### Calculated work function, density of states near the Fermi level and mean nearest-neighbour distance of films with (110) faces

I run PBE calculations in the unnamed code for 7 films with (110) faces, and the table shows the resulting work function, density of states near the Fermi level and mean nearest-neighbour distance.

| crystal | crystal structure | film | work function (eV) | DOS within 0.2 eV of the Fermi level (states/eV per atom) | mean nearest-neighbour distance (Å) |
|---|---|---|---|---|---|
| YCu(110) | CsCl type | 7.3 Å | 3.21 | 0.92 | 2.926 |
| LiAl(110) | Fd-3m | 20.2 Å | 4.03 | 0.18 | 2.733 |
| Sn(110) | fcc | 5.1 Å | 4.15 | 0.71 | 3.184 |
| Mo(110) | bcc | 13.4 Å | 4.53 | 0.83 | 2.679 |
| FeCo(110) | – | 10 Å, Fe at the surface | 4.84 | 0.66 | 2.423 |
| MnFeB8(110) | P2/m | 5.0 Å | 5.06 | 0.21 | 1.720 |
| Co2Ir(110) | – | 8 Å, Ir at the surface | 5.13 | 1.40 | 2.482 |

MnFeB8(110) has the smallest mean nearest-neighbour distance, 1.720 Å, and Sn(110) the largest, 3.184 Å. As a rule, though not a strict one, a crystal with a larger work function has a smaller mean nearest-neighbour distance.

Against this tendency, Sn(110) has a larger work function than YCu(110) (4.15 eV against 3.21 eV) and yet a larger mean nearest-neighbour distance (3.184 Å against 2.926 Å). Nearly the same work function, 5.06 eV for MnFeB8(110) and 5.13 eV for Co2Ir(110), comes here with clearly different values of mean nearest-neighbour distance: 1.720 Å and 2.482 Å.